Summary of net spin moment per atom and formation energy across crystals that contain copper

I've put the net spin moment per atom and formation energy of 12 crystals that contain copper into the table below. The figures come from PBE+U calculations run in VASP. The mean atomic mass follows from the formula alone and needs no calculation of this kind.

\begin{tabular}{lrrrr}
\hline
crystal & structure & net moment per atom (μB) & mean atomic mass (u) & formation energy (eV/atom) \\
\hline
GdMnCu4Pb & Pnma & 0.51 & 96.2 & -0.035 \\
GdCr2Cu4Ge6 & Cmm2 & 0.52 & 73.2 & -0.092 \\
GdCu5Sn & Pnma & 0.00 & 84.8 & -0.244 \\
MnNi2Cu3O6 & P-3m1 & 0.50 & 38.2 & -1.157 \\
Mn2CuAgO4 & P6\_3/mmc & 1.00 & 43.2 & -1.456 \\
SrMn4Cu3O12 & Im-3 & 0.75 & 34.5 & -1.712 \\
CaMn4Cu3O12 & Im-3 & 0.74 & 32.1 & -1.726 \\
Mn2CuAs2O8 & P2\_1/c & 0.69 & 34.7 & -1.750 \\
CoCu2F6 & P-3m1 & 0.56 & 33.3 & -1.922 \\
NiCu2F6 & P4\_2/mnm & 0.00 & 33.3 & -1.978 \\
CsMnCuF5 & Imma & 0.50 & 43.3 & -2.611 \\
Ti2NiCuF11 & C2/m & 0.13 & 28.5 & -3.090 \\
\hline
\end{tabular}

There is a general tendency for the mean atomic mass to be higher where the formation energy is higher. SrMn4Cu3O12 has a higher formation energy than CsMnCuF5 (-1.712 eV/atom against -2.611 eV/atom), but its mean atomic mass, 34.5 u, is lower than that of CsMnCuF5, 43.3 u.